These are calculated values, not measured ones: c-axis Drude plasma energy and longitudinal speed of sound for 14 crystals that contain boron, computed with PBEsol using the unnamed plane-wave code.

| crystal | c-axis Drude plasma energy (eV) | longitudinal speed of sound (km/s) |
|---|---|---|
| TaB2 (I4_1/amd) | 8.4 | 7.0 |
| HfTiB2 (P4/mmm) | 7.0 | 6.0 |
| MgB2 (P6/mmm) | 6.8 | 10.8 |
| WMoB (P3m1) | 6.4 | 6.3 |
| TiTaB2 (P4/mmm) | 6.3 | 6.7 |
| TiVB2 (P4/mmm) | 6.0 | 8.8 |
| HfVB2 (P4/mmm) | 6.0 | 6.3 |
| ZrVB2 (P4/mmm) | 5.9 | 7.7 |
| LuB2 (P6/mmm) | 5.7 | 6.6 |
| Mg2Ni3B (R-3m) | 5.4 | 6.8 |
| OsB2 (P6_3/mmc) | 4.9 | 6.8 |
| YAg2B2C (I4/mmm) | 4.7 | 5.6 |
| HfB2 (P6/mmm) | 4.5 | 7.2 |
| NbVBC (R3m) | 4.3 | 8.7 |

NbVBC sits at the low end with a c-axis Drude plasma energy of 4.3 eV, and TaB2 at the high end with 8.4 eV. In this table the longitudinal speed of sound and the c-axis Drude plasma energy show no clear relation.

Replacing one element by the next one down its group changes the c-axis Drude plasma energy without a consistent direction: TiVB2 6.0 eV, ZrVB2 5.9 eV, HfVB2 6.0 eV. A close match in longitudinal speed of sound does not mean a close c-axis Drude plasma energy. TiVB2 and NbVBC have 8.8 km/s and 8.7 km/s, but 6.0 eV and 4.3 eV.